**Table of mean nearest-neighbour distance and longitudinal speed of sound for crystals of space group Pnma**

For 8 crystals of space group Pnma, the table gives the mean nearest-neighbour distance and longitudinal speed of sound as we calculate them with MACE-MPA-0+D3(BJ), using MACE 0.3.16.

| crystal | mean nearest-neighbour distance (Å) | longitudinal speed of sound (km/s) |
|---|---|---|
| Zn2BrN | 2.07 | 4.006 |
| ScTa3O9 | 1.99 | 4.789 |
| MgGeO3 | 1.93 | 8.305 |
| Al2SnO5 | 1.81 | 6.748 |
| LaLuSe3 | 2.78 | 3.773 |
| Lu3NbO7 | 2.08 | 5.340 |
| Li3NO4 | 1.59 | 7.195 |
| Y2Se2O | 2.47 | 4.449 |

LaLuSe3 has the largest mean nearest-neighbour distance in the table, 2.78 Å, and Li3NO4 has the smallest mean nearest-neighbour distance, 1.59 Å. Crystals with a larger mean nearest-neighbour distance mostly have a lower longitudinal speed of sound. MgGeO3 and Al2SnO5 go against this tendency: MgGeO3 has the larger mean nearest-neighbour distance (1.93 Å against 1.81 Å), yet its longitudinal speed of sound is higher, 8.305 km/s against 6.748 km/s.